# Crystals of space group P3m1: Fermi velocities

For 16 crystals of space group P3m1, I give the Fermi velocities below. These are calculated values, obtained with PBE as implemented in CP2K. I used structures that had already been relaxed with PBEsol. I took the mean atomic mass from the formula, not from the calculations.

```
crystal  mean Fermi velocity (×10⁵ m/s)  mean atomic mass (u)
InAgAu2                            10.4                   154
InCuAu2                             9.7                   143
NbRuMo                              3.9                    97
MnCrBiP                             3.2                    87
CrCdTeS                             3.6                    81
Al2CuAu                             8.5                    79
HfNbCN                              5.0                    74
NbAlMo                              4.2                    72
AlAg                                8.2                    67
MnCrSbP                             3.5                    65
TiGeSnC                             2.7                    63
RuMoSiC                             2.3                    59
ZrMoN2                              2.3                    54
MnCrAsP                             3.2                    53
Co2SO                               2.4                    41
NbSiC2                              2.9                    36
```

- Down the group, the Fermi velocity goes up and down rather than steadily: MnCrAsP 3.2 ×10⁵ m/s, MnCrSbP 3.5 ×10⁵ m/s, MnCrBiP 3.2 ×10⁵ m/s.
- Where the Fermi velocity is higher, the mean atomic mass is usually higher too.
- I note an exception in AlAg and MnCrBiP. The Fermi velocity is 8.2 ×10⁵ m/s for AlAg and 3.2 ×10⁵ m/s for MnCrBiP, and the mean atomic mass is 67 u and 87 u, so the mean atomic mass of AlAg is lower.
- Likewise, NbSiC2 and RuMoSiC do not follow the pattern. The higher Fermi velocity belongs to NbSiC2 (2.9 ×10⁵ m/s vs. 2.3 ×10⁵ m/s for RuMoSiC), while the mean atomic mass of NbSiC2, 36 u, is lower than that of RuMoSiC, 59 u.
- Mean Fermi velocity: 9.5 ×10⁵ m/s for the 3 crystals that contain gold, 3.6 ×10⁵ m/s for all others.

Caveat: calculations of this kind say nothing about whether all of these crystals can be made, and some have only been described on paper.